Computed mean nearest-neighbour distance, ionisation energy and band gap of films with (10-10) faces that contain sulfur

What follows is a table of 11 films with (10-10) faces that contain sulfur with their mean nearest-neighbour distance, ionisation energy and band gap. None of the values is measured. All were calculated at the r2SCAN level using the unnamed code.

```
crystal               crystal structure                   film  mean nearest-neighbour distance (Å)  ionisation energy (eV)  band gap (eV)
Mg2TeS(10-10)                         –  7 Å, S at the surface                               2.7530                     5.6            2.0
KBiS2(10-10)                       R-3m                  4.8 Å                               2.6666                     4.2            0.8
CdS(10-10)                     wurtzite                 14.6 Å                               2.4990                     6.2            1.8
Mg2SnS3(10-10)                    P-3m1                 13.1 Å                               2.4957                     4.3            1.4
In2S3(10-10)                       R-3c                  7.6 Å                               2.4773                     6.6            1.9
MgCd5SeS5(10-10)                   P31m                  6.2 Å                               2.4733                     6.3            2.6
Zn3Cd3TeSe3S2(10-10)               P31m                 18.9 Å                               2.4376                     5.8            1.8
Zn2CdHg3Se3S3(10-10)               P31m                  6.2 Å                               2.3883                     6.2            2.1
ZnHgS2(10-10)                    P6_3mc                  6.8 Å                               2.3201                     5.7            1.3
Al2S3(10-10)                       R-3c                  7.0 Å                               2.2459                     6.3            3.0
ZnS(10-10)                       P6_3mc                  7.8 Å                               2.2158                     5.3            1.4
```

The largest band gap in the table belongs to Al2S3(10-10), at 3.0 eV, and the smallest to KBiS2(10-10), at 0.8 eV. As a rule, though not a strict one, the crystals with a higher ionisation energy are also those with a larger band gap. CdS(10-10) does not fit this tendency: its ionisation energy is higher than that of Mg2TeS(10-10) (6.2 eV against 5.6 eV), yet its band gap is smaller (1.8 eV against 2.0 eV).